Calculations with GPAW at the PBEsol level furnish the density of states near the Fermi level and surface energy of the 12 films that contain niobium collected in the following table.

```
crystal         crystal structure    film  DOS within 0.2 eV of the Fermi level (states/eV per atom)  surface energy (J/m²)
NbVS4(010)                   Cmmm  12.4 Å                                                        0.7                    0.4
NbAl12(001)                  Im-3   3.8 Å                                                        0.7                    1.3
Nb5Te4(001)                  I4/m   3.6 Å                                                        0.8                    1.3
NbWO4(100)                P-42_1m   7.4 Å                                                        0.2                    1.4
NbPS(001)                    Immm   5.9 Å                                                        0.5                    1.6
NbSi2(0001)                P6_422  17.5 Å                                                        0.6                    2.5
Zr2NbN3(10-10)              P-3m1  11.0 Å                                                        0.5                    2.7
TaNb(100)                  P2_1/m   8.4 Å                                                        1.3                    2.8
TiNbC(11-20)                 P3m1   7.6 Å                                                        0.8                    3.0
Nb2C(11-20)             CdI2 type   7.8 Å                                                        0.6                    3.3
NbIrSi(100)                  Pnma  12.8 Å                                                        0.4                    3.3
NbMo(100)                    Cmmm  12.8 Å                                                        1.0                    3.4
```

The surface energy does not appear to follow the density of states near the Fermi level in any consistent way here.